The table lists the density, formation energy and density of states near the Fermi level of 9 crystals of space group Amm2, as calculated with WC in SIESTA 5.4.2.

| crystal | density (g/cm³) | formation energy (eV/atom) | DOS within 0.2 eV of the Fermi level (states/eV per atom) |
|---|---|---|---|
| Hf2NiCu | 12.45 | -0.30 | 0.96 |
| Pd5RuGe3 | 10.50 | -0.41 | 0.54 |
| NiPd5Ge3 | 10.32 | -0.50 | 0.24 |
| CoPd5Ge3 | 10.32 | -0.44 | 0.50 |
| Ta2Au2P3Cl3 | 8.58 | -0.48 | 0.41 |
| Ta2Cu2P3Cl3 | 6.66 | -0.52 | 0.44 |
| KYHf2Te6 | 5.90 | -0.73 | 0.21 |
| Li2Ta2P3Cl3 | 5.32 | -0.76 | 0.38 |
| K2Ta2P3Cl3 | 4.79 | -0.71 | 0.36 |

The density of states near the Fermi level ranges from 0.21 states/eV per atom for KYHf2Te6 to 0.96 states/eV per atom for Hf2NiCu. In general, the formation energy is higher where the density of states near the Fermi level is higher. One exception is given by Li2Ta2P3Cl3 and NiPd5Ge3, with values of density of states near the Fermi level of 0.38 states/eV per atom and 0.24 states/eV per atom and values of formation energy of -0.76 eV/atom and -0.50 eV/atom. Here the crystal with the higher density of states near the Fermi level, Li2Ta2P3Cl3, has the lower formation energy.